**Calculated mean nearest-neighbour distance and bulk modulus of crystals of space group Pm-3m**

This table records the mean nearest-neighbour distance and bulk modulus calculated for 11 crystals of space group Pm-3m. VASP was used with PBEsol throughout.

| crystal | mean nearest-neighbour distance (Å) | bulk modulus (GPa) |
|---|---|---|
| MgNi3O4 | 2.07 | 207.95 |
| Zn3GaN | 2.24 | 97.72 |
| HfNb3C4 | 2.24 | 305.85 |
| TaNb3B4 | 2.29 | 254.57 |
| Al8Pt5Ru3 | 2.60 | 214.34 |
| Ca4S3O | 2.74 | 67.23 |
| CuAg3Br4 | 2.80 | 55.35 |
| Cu3SbTe4 | 2.84 | 72.27 |
| Ca3ZnSe4 | 2.88 | 54.97 |
| La4Sb3As | 3.19 | 59.92 |
| Cs3LiBr4 | 3.49 | 13.81 |

No crystal in the table had a bulk modulus above that of HfNb3C4, which was 305.85 GPa, or below that of Cs3LiBr4, which was 13.81 GPa. Where the bulk modulus was higher, the mean nearest-neighbour distance was usually smaller. TaNb3B4 and MgNi3O4 went against this. With a bulk modulus of 254.57 GPa, TaNb3B4 exceeded MgNi3O4, at 207.95 GPa, yet the mean nearest-neighbour distance of TaNb3B4 was 2.29 Å and thus larger than the 2.07 Å of MgNi3O4.